### Computed transverse speed of sound, mean nearest-neighbour distance, shear modulus and Poisson's ratio for a set of crystals that contain cadmium

This table gives calculated transverse speed of sound, mean nearest-neighbour distance, shear modulus and Poisson's ratio for 11 crystals that contain cadmium. The method is SevenNet-0, and the program is SevenNet 0.13.0.

```
crystal	transverse speed of sound (km/s)	mean nearest-neighbour distance (Å)	shear modulus (GPa)	Poisson's ratio
Cd4TeSeS2 (P1)	1.516	2.625	11.66	0.3722
ZnCd3O4 (P-43m)	1.950	2.095	23.36	0.3936
Rb2CdHgF6 (Fm-3m)	1.775	2.453	16.39	0.3536
ZnCd3Te2Se2 (Cmm2)	1.510	2.638	12.33	0.3619
CdPbO3 (R-3)	2.020	2.205	33.82	0.3575
Zn3Cd6HgTe8Se2 (C2)	1.360	2.727	10.49	0.3681
Mg3Zn2CdS6 (Pm)	2.715	2.416	22.95	0.3250
Cd2SeSO8 (Pm)	2.074	1.700	20.10	0.3310
Cd4Hg4SeS7 (Pm)	1.474	2.592	12.92	0.3782
In2CdAg5 (I4/mmm)	1.058	3.003	10.51	0.4326
CsCdF3 (cubic perovskite)	2.105	2.473	23.33	0.3104
```

Crystals with a higher transverse speed of sound mostly have a higher shear modulus as well. Compare Mg3Zn2CdS6 with CdPbO3: a higher transverse speed of sound for Mg3Zn2CdS6 (2.715 km/s against 2.020 km/s) comes with a lower shear modulus (22.95 GPa against 33.82 GPa). Cd4TeSeS2 and Cd4Hg4SeS7 also break the trend. The transverse speed of sound of Cd4TeSeS2 is higher (1.516 km/s vs. 1.474 km/s), but its shear modulus is lower (11.66 GPa vs. 12.92 GPa). Of all entries, Mg3Zn2CdS6 shows the highest transverse speed of sound and In2CdAg5 the lowest transverse speed of sound. Among the 3 crystals that contain tellurium, the mean transverse speed of sound is 1.462 km/s. The other crystals give a mean of 1.896 km/s.